Sheets that contain selenium: band gap and ionisation energy

The table lists the band gap and ionisation energy of 15 sheets that contain selenium, calculated with PBE0@PBE in GPAW. Before these calculations, the structures were relaxed with rev-vdW-DF2.

```
crystal	form	band gap (eV)	ionisation energy (eV)
PbSeO3	2 layers	5.149	7.12
PtSn3Se8	single layer	2.216	6.67
ZrSeS	4 layers	2.122	6.64
CdPSe3	2 layers	2.820	6.62
GaSe	3 layers	2.560	6.03
Sb2Se3	2 layers	1.841	5.65
WSe2	2 layers	2.496	5.59
WMoTe2Se2	single layer	2.397	5.39
W2SeS3	4 layers	2.189	5.37
GeSnSeS	2 layers	1.909	5.21
PbSe	3 layers	2.064	5.13
GeSe	single layer	2.217	5.07
Pb2TeSe	single layer	1.831	4.93
SnSe	2 layers	1.850	4.83
MoTeSe	2 layers	1.805	4.74
```

At 7.12 eV, the ionisation energy of PbSeO3 is the highest in the table. At 4.74 eV, that of MoTeSe is the lowest. Most crystals with a higher ionisation energy also have a larger band gap, with some exceptions. Sb2Se3 and GeSe go against this. Sb2Se3 has the higher ionisation energy (5.65 eV against 5.07 eV), yet its band gap, 1.841 eV, is smaller than that of GeSe, 2.217 eV. The tendency likewise fails for ZrSeS and WSe2. With 6.64 eV against 5.59 eV, ZrSeS has the higher ionisation energy, while its band gap (2.122 eV) is smaller than that of WSe2 (2.496 eV).